## Calculated formation energy, degree of spin polarisation near the Fermi level and net spin moment per atom for crystals of two elements

Listed are 7 crystals of two elements with their formation energy, degree of spin polarisation near the Fermi level and net spin moment per atom, all calculated with PBEsol as implemented in VASP 6.6.1.

| crystal | structure | formation energy (eV/atom) | degree of spin polarisation (%) | net moment per atom (μB) |
|---|---|---|---|---|
| Mn3Ga | I4/mmm | -0.099 | 50.0 | 0.40 |
| Co3Pd2 | I4/mmm | 0.066 | 67.9 | 1.18 |
| MnCu3 | Cmmm | 0.158 | 31.0 | 0.89 |
| Fe4Ni3 | I4mm | 0.003 | 23.8 | 1.62 |
| CoIr3 | Pmmm | 0.015 | 4.7 | 0.31 |
| Fe5Co3 | Im-3m | -0.032 | 34.8 | 2.28 |
| Fe4P | Pm-3m | 0.465 | 56.8 | 1.85 |

No clear link between degree of spin polarisation near the Fermi level and formation energy appears among these crystals. Among these crystals, the highest formation energy belongs to Fe4P and the lowest formation energy to Mn3Ga.